# Minimum direct gap, effective hole mass, effective electron mass and volume per atom of crystals of space group R3m

These 16 crystals of space group R3m are listed with their minimum direct gap, effective hole mass, effective electron mass and volume per atom, which we calculated with r2SCAN+D3(BJ) in VASP.

| crystal | minimum direct gap (eV) | hole mass (mₑ) | electron mass (mₑ) | volume per atom (Å³) |
|---|---|---|---|---|
| BiAsTe2Se | 0.43 | 0.26 | 0.13 | 29.5 |
| GaIn3Se2S2 | 0.90 | 0.34 | 0.18 | 26.6 |
| MoH3F3 | 3.47 | 1.56 | 2.89 | 8.2 |
| W4Se7S | 1.59 | 0.80 | 0.54 | 20.3 |
| Al4AsP3 | 2.60 | 0.37 | 0.32 | 20.8 |
| BiSb3Te5Se | 0.30 | 0.11 | 0.13 | 32.3 |
| BiSbSe3 | 0.38 | 0.24 | 0.14 | 28.0 |
| HgSnSe2 | 0.55 | 0.33 | 0.31 | 30.1 |
| HgPbTe2 | 0.90 | 0.42 | 0.28 | 38.3 |
| GaBiTeSe2 | 1.03 | 0.42 | 0.24 | 27.3 |
| Al3In2As5 | 1.32 | 0.21 | 0.09 | 24.7 |
| W3MoS8 | 1.86 | 0.67 | 0.64 | 17.9 |
| MoSe2 | 1.56 | 0.90 | 0.61 | 20.5 |
| Bi4Te3S3 | 0.55 | 1.62 | 0.24 | 30.2 |
| KNO3 | 3.52 | 3.36 | 2.94 | 14.4 |
| MoTeSe | 1.38 | 1.05 | 0.59 | 22.8 |

- A larger volume per atom usually comes with a smaller minimum direct gap here, with some exceptions.
- The trend fails for HgPbTe2 and BiSbSe3. HgPbTe2 leads in volume per atom, 38.3 Å³ to 28.0 Å³, and yet its minimum direct gap of 0.90 eV is larger than the 0.38 eV of BiSbSe3.
- Looking at minimum direct gap, the range runs from 0.30 eV for BiSb3Te5Se up to 3.52 eV for KNO3.
- Averaged over the 5 crystals that contain bismuth, the minimum direct gap is 0.54 eV, against 1.79 eV for the rest.

Keep in mind that these calculations say nothing about whether each crystal can be made. Some are known only on paper.